**Densities of states near the Fermi level of crystals that contain silicon**

The table lists the densities of states near the Fermi level of 10 crystals that contain silicon, calculated with rSCAN in GPAW 26.7.0. The geometries used here come from a relaxation with r2SCAN. The mean atomic mass is not a calculated result. It follows from the formula.

| crystal | DOS within 0.2 eV of the Fermi level (states/eV per atom) | mean atomic mass (u) |
|---|---|---|
| Si5Sn2Pb (Cmm2) | 0.0 | 73.1 |
| SiGe2Pb (P-4m2) | 0.1 | 95.1 |
| Si2Ge2SnC (Cm) | 0.1 | 55.4 |
| Si2Sn (P-3m1) | 0.2 | 58.3 |
| CoPd3Si2Ge2 (Pm) | 0.3 | 72.5 |
| ZrTiSi2Ge2 (C2) | 0.3 | 56.8 |
| Ti4Si3Ge (P2/m) | 0.5 | 43.5 |
| Si3Bi (Im-3m) | 0.5 | 73.3 |
| Ti3TaSi2Ge2 (Pmmm) | 0.5 | 65.7 |
| NbWSiC (R3m) | 0.7 | 79.2 |

Range of the density of states near the Fermi level: from 0.0 states/eV per atom for Si5Sn2Pb to 0.7 states/eV per atom for NbWSiC. No clear link between mean atomic mass and density of states near the Fermi level is visible here. For the 3 crystals that contain tin, the density of states near the Fermi level averages 0.1 states/eV per atom. For the remaining crystals it averages 0.4 states/eV per atom.